### Results for crystals that contain sodium: formation energy, minimum optical phonon frequency and volume per atom

I've put the formation energy, minimum optical phonon frequency and volume per atom of 10 crystals that contain sodium into the table below. The figures come from MACE-MPA-0 calculations run in MACE 0.3.16. Unlike the other values, the mean atomic mass does not depend on the calculations, only on the formula.

```
crystal	structure	mean atomic mass (u)	formation energy (eV/atom)	min. optical phonon at Γ (cm⁻¹)	volume per atom (Å³)
NaAlHg2As2	Ibam	100.2	-0.1649	-32.7	26.019
NaAuO	Cmme	78.7	-0.8211	-55.7	19.340
NaLiTa2S6	R3	58.4	-0.9153	61.7	20.956
NaMgAlSe3	C2/c	51.9	-0.9043	-109.7	25.415
NaZr2BiO6	Fm-3m	51.0	-2.4995	-274.3	14.412
NaLuZr2O6	Fm-3m	47.6	-2.9135	-329.1	14.111
KNaSe	half-Heusler	47.0	-1.0494	120.1	32.779
Na2GaInS4	I-4	44.8	-0.9256	87.6	25.500
NaLiNbSbS6	R3	43.7	-0.7076	58.8	24.574
Na7LiO4	C2/m	19.3	-1.2791	-115.3	15.777
```

There is a general tendency for the volume per atom to be larger where the minimum optical phonon frequency is higher. The trend breaks down for NaLiTa2S6 and NaAlHg2As2. Although NaLiTa2S6 has the higher minimum optical phonon frequency of the two (61.7 cm⁻¹ and -32.7 cm⁻¹), its volume per atom is smaller than that of NaAlHg2As2 (20.956 Å³ and 26.019 Å³).

If you take the 4 crystals that contain oxygen, their mean minimum optical phonon frequency comes to -193.6 cm⁻¹, against 31.0 cm⁻¹ for the remainder. The minimum optical phonon frequency ranges from -329.1 cm⁻¹ for NaLuZr2O6 up to 120.1 cm⁻¹ for KNaSe. Any negative value in the phonon frequency column should be read as an imaginary frequency. That tells us the structure is not stable as it stands. The calculations don't establish that all of these crystals can be made. Some are purely hypothetical.